### Density, Poisson's ratio and transverse speed of sound: crystals that contain niobium

This table holds calculated density, Poisson's ratio and transverse speed of sound for 10 crystals that contain niobium. The method is PET-OMAD-S, and the program is UPET 0.3.1. Mean atomic mass is given for reference. It is determined by the formula, not computed.

| crystal | density (g/cm³) | Poisson's ratio | mean atomic mass (u) | transverse speed of sound (km/s) |
|---|---|---|---|---|
| TiNb4AlC2 (P-6m2) | 6.73 | 0.29 | 58.8 | 3.41 |
| Nb3Sb (Pm-3n) | 9.25 | 0.29 | 100.1 | 2.99 |
| TaNbP2 (P-6m2) | 9.00 | 0.37 | 84.0 | 2.42 |
| Nb3Pt (Pm-3n) | 11.64 | 0.33 | 118.4 | 2.55 |
| Ta2NbC3 (Immm) | 12.38 | 0.29 | 81.8 | 3.47 |
| TaNbC2 (P4/mmm) | 11.26 | 0.29 | 74.5 | 3.55 |
| NbV3C4 (Pm-3m) | 6.49 | 0.26 | 36.7 | 5.15 |
| TiNbAlC (P-6m2) | 5.36 | 0.21 | 44.9 | 4.43 |
| HfTa2Nb2C5 (Imm2) | 11.66 | 0.27 | 78.6 | 3.62 |
| TaNb3N4 (C2) | 10.03 | 0.24 | 64.5 | 4.35 |

Crystals with a higher transverse speed of sound mostly have a lower Poisson's ratio. NbV3C4 and TiNbAlC go against this. NbV3C4 has the higher transverse speed of sound, 5.15 km/s to 4.43 km/s, while its Poisson's ratio of 0.26 is higher than the 0.21 of TiNbAlC. The Poisson's ratio ranges from 0.21 for TiNbAlC up to 0.37 for TaNbP2.